Computed density and mean nearest-neighbour distance for a set of crystals of the Cu3Au type

The table lists the density and mean nearest-neighbour distance of 16 crystals of the Cu3Au type, calculated with PBE in VASP 6.6.1.

\begin{tabular}{lrr}
\hline
crystal & density (g/cm³) & mean nearest-neighbour distance (Å) \\
\hline
AlFe3 & 6.6 & 2.581 \\
Al3Pt & 7.6 & 2.779 \\
Ru3Mo & 11.7 & 2.717 \\
NbNi3 & 8.9 & 2.605 \\
LuPt3 & 18.5 & 2.889 \\
Al3Co & 4.3 & 2.683 \\
NiIr3 & 19.1 & 2.693 \\
Cd3Pd & 9.5 & 3.012 \\
FeCo3 & 8.7 & 2.504 \\
Ti3Ag & 6.1 & 2.894 \\
TiRh3 & 10.4 & 2.721 \\
Pt3Ir & 21.1 & 2.788 \\
Sc3Tl & 6.0 & 3.208 \\
NiCu3 & 8.9 & 2.545 \\
NbZn3 & 7.8 & 2.786 \\
AgSb3 & 7.7 & 3.309 \\
\hline
\end{tabular}

No clear link between mean nearest-neighbour distance and density appears here. Al3Pt and Pt3Ir have nearly the same mean nearest-neighbour distance (2.779 Å and 2.788 Å) but clearly different density (7.6 g/cm³ and 21.1 g/cm³).